## Calculated gap between filled and empty levels and maximum atomic spin moment of point defects in crystals that contain beryllium

The table below lists the gap between filled and empty levels and maximum atomic spin moment of 8 point defects in crystals that contain beryllium, as calculated with r2SCAN in GPAW.

| crystal | crystal structure | defect | gap between filled and empty levels (eV) | max. spin moment of an atom (μB) |
|---|---|---|---|---|
| NaBeAs | P6_3/mmc | Fe-doped, cell of 24 atoms | 0.480 | 3.116 |
| Be2GaCuSe4 | I-42m | Co-doped, cell of 32 atoms | 0.567 | 1.777 |
| BeF2 | P3_121 | S-doped, cell of 27 atoms | 1.619 | 0.490 |
| BeS | zinc blende | Ge-doped, cell of 54 atoms | 0.000 | 0.320 |
| BeSe | zinc blende | Ge-doped, cell of 54 atoms | 0.000 | 0.297 |
| BeCdTeSe | P3m1 | 11.1% Sb | 0.000 | 0.199 |
| ZnBeSe2 | R3m | H interstitial, cell of 29 atoms | 1.063 | 0.179 |
| BeTe | zinc blende | close pair of Sb dopants, cell of 32 atoms | 0.356 | 0.000 |

Knowing the gap between filled and empty levels of a crystal in the table gives little indication of its maximum atomic spin moment.